### Films with (100) faces that contain germanium and their calculated surface energy and mean nearest-neighbour distance

The table below lists the surface energy and mean nearest-neighbour distance of 18 films with (100) faces that contain germanium. All values were calculated with PET-MAD-S 1.6 in UPET.

| crystal | crystal structure | film | surface energy (J/m²) | mean nearest-neighbour distance (Å) |
|---|---|---|---|---|
| TiNiGe(100) | Pnma | 6.2 Å | 2.33 | 2.3557 |
| WSiGe(100) | I4mm | 4.9 Å | 2.24 | 2.5182 |
| MoSiGe(100) | Cmmm | 4.6 Å | 1.86 | 2.5616 |
| WGe2(100) | I4/mmm | 5.0 Å | 1.80 | 2.5512 |
| VMoGe4(100) | P2_1/m | 12.6 Å | 1.78 | 2.5574 |
| TiVGe2(100) | Immm | 7.1 Å | 1.66 | 2.5516 |
| WMoSi2Ge2(100) | C2/m | 12.1 Å | 1.64 | 2.5796 |
| TiGe2(100) | Fddd | 6.2 Å | 1.60 | 2.5147 |
| Co2SiGe(100) | P2_1 | 13.6 Å | 1.52 | 2.3048 |
| PtGe(100) | Pnma | 8.6 Å | 1.31 | 2.4683 |
| NiPtGe(100) | Pmmn | 9.8 Å | 1.28 | 2.3499 |
| Y2AlGe2Sn(100) | C2/m | 10.4 Å | 1.24 | 2.7439 |
| Si3Ge2C(100) | Imm2 | 5.4 Å | 1.23 | 2.0378 |
| Pd2GeSn(100) | Pmn2_1 | 3.6 Å | 0.90 | 2.5171 |
| CdCu2GeSe4(100) | I-42m | 11.5 Å | 0.70 | 2.3683 |
| Ba3Ge2(100) | P4_32_12 | 9.4 Å | 0.59 | 3.0187 |
| Sr2Ca2SiGe(100) | Pmn2_1 | 4.9 Å | 0.59 | 2.9493 |
| Sc2GeTe4(100) | I-4m2 | 8.7 Å | 0.26 | 2.8111 |

The surface energy spans from 0.26 J/m² for Sc2GeTe4(100) to 2.33 J/m² for TiNiGe(100). The mean nearest-neighbour distance and the surface energy show no clear relation in this table. The 3 crystals that contain tungsten have a mean surface energy of 1.89 J/m², the others one of 1.26 J/m².